The table below lists 9 crystals of space group C2. For each crystal it gives the band gap and volume per atom. All values were calculated with PBE in VASP.

| crystal | band gap (eV) | volume per atom (Å³) |
|---|---|---|
| BeTe3 | 0.00 | 29.7 |
| SrO | 2.73 | 22.2 |
| ZnS4 | 1.57 | 22.1 |
| Au4Rh5Ru7 | 0.00 | 14.9 |
| Al3B2As | 0.60 | 13.7 |
| Si2GeO6 | 4.55 | 13.6 |
| CaMg3Si4O12 | 4.70 | 11.3 |
| B3P | 0.00 | 9.1 |
| CaH5 | 0.00 | 8.1 |

Some crystals contain oxygen. There are 3 of them. On average, their band gap is 3.99 eV. For the others, the average is 0.36 eV. We looked for a connection between the band gap and the volume per atom. In this table, none is clearly visible.

Band gaps calculated with PBE are usually smaller than measured ones.